Computed volume per atom, density and formation energy for a set of crystals of space group P3m1

For 7 crystals of space group P3m1, the volume per atom, density and formation energy were calculated with PBEsol, using Quantum ESPRESSO. The table collects the results. No calculation enters the mean atomic mass, which is fixed by the formula of each crystal.

```
crystal     volume per atom (Å³)  mean atomic mass (u)  density (g/cm³)  formation energy (eV/atom)
ZrHfCr4N6                    9.5                    47            8.144                      -0.967
Al2BAs3                     19.8                    48            4.046                      -0.095
NbSi2Ge2C                   15.4                    51            5.503                       0.214
Si2Sn3C3                    16.5                    56            5.637                       0.739
Ca4SbAsSe                   32.0                    62            3.228                      -1.203
Ti3Al2W3C4                  12.0                    66            9.192                      -0.559
Zn2CdHgTe4                  31.1                   119            6.359                      -0.291
```

As a rule, though not without exceptions, a higher density goes with a smaller volume per atom in this table. Zn2CdHgTe4 and NbSi2Ge2C go against the tendency. With 6.359 g/cm³ against 5.503 g/cm³, the density of Zn2CdHgTe4 is higher, while its volume per atom, 31.1 Å³, is larger than that of NbSi2Ge2C, 15.4 Å³. Mean atomic mass: 119 u for Zn2CdHgTe4, 51 u for NbSi2Ge2C. This explains why Zn2CdHgTe4 is denser than NbSi2Ge2C even with the larger volume per atom, because density is mass per atom divided by volume per atom.